Distance to the site's neighbours and change in volume per atom in point defects in crystals that contain gallium, computed values

Below are distance to the site's neighbours and change in volume per atom for 9 point defects in crystals that contain gallium. All numbers come from GFN1-xTB calculations run in tblite.

| crystal | crystal structure | defect | mean distance to neighbours (Å) | change in volume (%) |
|---|---|---|---|---|
| AlGa2As3 | P3m1 | 4.17% Bi | 2.6078 | 3.0 |
| Al2Ga3As2P3 | Cm | 11.1% Hg | 2.6607 | 1.1 |
| Al2Ga3SbAs4 | R3m | Ge-doped, cell of 30 atoms | 2.5183 | 0.5 |
| Al2GaBAs4 | Pm | Ge-doped, cell of 32 atoms | 2.6079 | 3.4 |
| GaAs | wurtzite | P-doped, cell of 36 atoms | 2.4553 | -0.5 |
| GaP | I-4m2 | 25% Sn, +2.4% biaxial strain in the (001) plane | 2.6299 | 3.5 |
| Al7GaP8 | Pm | S-doped, cell of 32 atoms | 2.4708 | 1.7 |
| GaAlAs2 | P-4m2 | Si-doped, +2% biaxial strain in the (001) plane, cell of 32 atoms | 2.3794 | -0.1 |
| Ga3AlAs4 | Amm2 | Bi-doped, cell of 32 atoms | 2.6499 | 3.7 |

Crystals with a larger distance to the site's neighbours mostly have a larger change in volume per atom as well, though not in every case. Compare Al2Ga3As2P3 with 11.1% Hg with Ge-doped Al2GaBAs4. The distance to the site's neighbours of Al2Ga3As2P3 with 11.1% Hg is 2.6607 Å, that of Ge-doped Al2GaBAs4 2.6079 Å, and yet the change in volume per atom of Al2Ga3As2P3 with 11.1% Hg (1.1 %) is smaller than that of Ge-doped Al2GaBAs4 (3.4 %). For Al2Ga3As2P3 with 11.1% Hg the distance to the site's neighbours is 2.6607 Å and for Bi-doped Ga3AlAs4 it is 2.6499 Å, nearly equal. The change in volume per atom, however, is 1.1 % for Al2Ga3As2P3 with 11.1% Hg and 3.7 % for Bi-doped Ga3AlAs4.